# Crystals that contain oxygen: calculated minimum direct gaps

Below are minimum direct gaps of 7 crystals that contain oxygen. They come from HSE06@PBE calculations run in GPAW. Structure relaxation was done separately, with PBE. No calculation was needed for the mean atomic mass. The formula gives it.

```
crystal,minimum direct gap (eV),mean atomic mass (u)
GeC2O6 (C2),6.64,21.41
HfO2 (Pbca),5.81,70.16
Sr2ZrHfO6 (Amm2),5.75,54.09
Sr2ZrHfO6 (P4/mcc),5.70,54.09
ZrO2 (rutile),5.53,41.07
Lu2YAl3O9 (Cmmm),5.40,44.25
Ta2O5 (Cm),4.99,63.13
```

Between the mean atomic mass and the minimum direct gap, this table shows no clear connection. The largest minimum direct gap belongs to GeC2O6. The smallest belongs to Ta2O5.